The band gap and net spin moment per atom of 7 crystals that contain oxygen follow. They were calculated with VASP 6.6.1, using HSE06. The crystal structures were relaxed beforehand with a different method, rev-vdW-DF2.

| crystal | structure | band gap (eV) | net moment per atom (μB) |
|---|---|---|---|
| CrClO | Pmmn | 3.3 | 1.000 |
| MnBiO3 | C2/m | 0.0 | 0.000 |
| MnGeO3 | R-3 | 1.0 | 0.600 |
| CdFeO2 | P4/mmm | 0.0 | 1.000 |
| CdCu2Sn3O6 | P4mm | 0.0 | 0.073 |
| CrAlCl2O2 | Pmm2 | 3.6 | 0.500 |
| LiCoPO4 | Pnma | 4.7 | 0.429 |

Sorting by band gap gives no clear order in the net spin moment per atom.